# The maximum atomic spin moments of crystals that contain carbon

This table collects calculated maximum atomic spin moments for 8 crystals that contain carbon. The calculations were carried out in SIESTA with LDA. All structures had first been relaxed with r2SCAN, and these relaxed structures were then used for the calculations. The mean atomic mass was not calculated but simply worked out from each formula.

```json
[
  {"crystal": "MnCO3", "structure": "R-3c", "max. spin moment of an atom (μB)": 4.504, "mean atomic mass (u)": 23.0},
  {"crystal": "Hf2Cr3CN4", "structure": "R-3m", "max. spin moment of an atom (μB)": 2.534, "mean atomic mass (u)": 58.1},
  {"crystal": "Nb2CrCN2", "structure": "Imm2", "max. spin moment of an atom (μB)": 2.165, "mean atomic mass (u)": 46.3},
  {"crystal": "Fe3C", "structure": "Pnma", "max. spin moment of an atom (μB)": 1.995, "mean atomic mass (u)": 44.9},
  {"crystal": "HfNb2CrC4", "structure": "R3m", "max. spin moment of an atom (μB)": 1.592, "mean atomic mass (u)": 58.0},
  {"crystal": "NiCO3", "structure": "R-3c", "max. spin moment of an atom (μB)": 1.478, "mean atomic mass (u)": 23.7},
  {"crystal": "Co3C", "structure": "Pnma", "max. spin moment of an atom (μB)": 0.942, "mean atomic mass (u)": 47.2},
  {"crystal": "Co3C", "structure": "R-3c", "max. spin moment of an atom (μB)": 0.793, "mean atomic mass (u)": 47.2}
]
```

MnCO3 comes out with the largest maximum atomic spin moment in the table, 4.504 μB, whilst Co3C (R-3c) has the smallest maximum atomic spin moment, 0.793 μB. I could not find a clear connection between the maximum atomic spin moment and the mean atomic mass in these results.